Crystals that contain phosphorus: volume per atom and Young's modulus

The table lists volume per atom and Young's modulus for 14 crystals that contain phosphorus, all calculated with PBEsol in VASP 6.6.1.

```
crystal	structure	volume per atom (Å³)	Young's modulus (GPa)
ScGaAsP	P3m1	24.2	34.99
AlSb2P2N	P3m1	20.9	53.70
MgAs3P	Pc	22.1	71.23
AlIn5As2P4	Pmm2	25.4	83.57
Zn3Al3As2PS3	Cm	20.7	97.50
Li4Zn4SbP3	P-43m	16.6	109.51
Ga5InP6	P3m1	20.9	119.18
Ga2AsP	I-42d	21.3	119.64
SrFe2P2	I4/mmm	15.9	158.82
LaNi2P2	I4/mmm	14.9	212.86
B3AsPN	P3m1	10.4	235.69
Nb2As3P	Cm	17.1	245.02
BP	wurtzite	11.5	372.24
B2PN	P-4m2	8.6	492.25
```

- Set side by side, volume per atom and Young's modulus mostly run against each other, a larger volume per atom going with a lower Young's modulus.
- An exception is Ga2AsP against Zn3Al3As2PS3. Its volume per atom is larger (21.3 Å³ against 20.7 Å³), yet its Young's modulus is higher (119.64 GPa against 97.50 GPa).
- Also off the trend are AlIn5As2P4 and AlSb2P2N. The volume per atom of AlIn5As2P4 is larger (25.4 Å³ against 20.9 Å³), while its Young's modulus is higher than that of AlSb2P2N (83.57 GPa against 53.70 GPa).
- Among the 3 crystals that contain boron, the mean Young's modulus comes to 366.73 GPa, while the others have a mean of 118.73 GPa.
- At the top of the range sits B2PN, with a Young's modulus of 492.25 GPa. ScGaAsP is at the bottom with 34.99 GPa.